Exercise: comparing volume per atom, shear modulus, elastic constant C13 and elastic constant C33 across crystals of three elements

Let us work through a set of 8 crystals of three elements. Their volume per atom, shear modulus, elastic constant C13 and elastic constant C33 were calculated with VASP at the PBE level and are listed below.

| crystal | volume per atom (Å³) | shear modulus (GPa) | C13 (GPa) | C33 (GPa) |
|---|---|---|---|---|
| Rb2PtC2 (P-3m1) | 27.19 | 16.6 | 7.2 | 297.8 |
| GaAlP2 (P3m1) | 20.87 | 48.0 | 35.5 | 172.2 |
| Sc2PBr3 (P4/mmm) | 25.68 | 31.8 | 10.1 | 156.8 |
| YInN2 (P-4m2) | 17.22 | 34.5 | 98.3 | 131.6 |
| Pb2TeSe (P4/mmm) | 32.90 | 25.2 | 8.4 | 108.4 |
| CdPb3S4 (R-3m) | 25.40 | 22.2 | 42.8 | 85.2 |
| MgCd3Se4 (P3m1) | 29.10 | 14.8 | 31.1 | 73.2 |
| Cs2IF (P4/mbm) | 43.15 | 4.9 | 4.1 | 31.5 |

Reading down the volume per atom column, Cs2IF has the largest value at 43.15 Å³, and YInN2 has the smallest at 17.22 Å³. Comparing the columns, crystals with a higher elastic constant C13 mostly have a smaller volume per atom. Compare Pb2TeSe and Rb2PtC2. Pb2TeSe has the higher elastic constant C13, 8.4 GPa against 7.2 GPa. But its volume per atom, 32.90 Å³, is larger than the 27.19 Å³ of Rb2PtC2.